Listed below are 6 crystals that contain phosphorus together with their density and elastic constant C12, as calculated with LDA in GPAW.

```
crystal       structure  density (g/cm³)  C12 (GPa)
GaTlAsP             R3m             6.51         45
In2AsP             P3m1             5.38         49
Ga4SbAs2P         P-42m             5.25         54
GaP            wurtzite             4.17         61
B2PN                R3m             3.24        101
ZrCoP      half-Heusler             6.87        122
```

The elastic constant C12 spans a range from 45 GPa for GaTlAsP to 122 GPa for ZrCoP. In this table, the elastic constant C12 and the density show no clear relation to each other. Averaged over the 3 crystals that contain arsenic, the elastic constant C12 is 49 GPa, compared with 95 GPa for the remaining ones.